## Calculated band gaps for crystals that contain chlorine

This report covers 7 crystals that contain chlorine. Their band gaps were obtained from PBE+D4 calculations carried out with the unnamed plane-wave code. Unlike the other columns, the mean atomic mass needs no calculation. It follows from the formula.

| crystal | structure | mean atomic mass (u) | band gap (eV) |
|---|---|---|---|
| RbCl | rock salt | 60.5 | 5.0 |
| CsCl | CsCl type | 84.2 | 5.2 |
| NaCl | zinc blende | 29.2 | 5.0 |
| CsPbCl3 | cubic perovskite | 89.3 | 2.1 |
| KCl | zinc blende | 37.3 | 4.8 |
| LiCl | CsCl type | 21.2 | 4.5 |
| CuCl2 | C2/m | 44.8 | 0.1 |

Knowing the band gap of a crystal in this table tells you little about its mean atomic mass.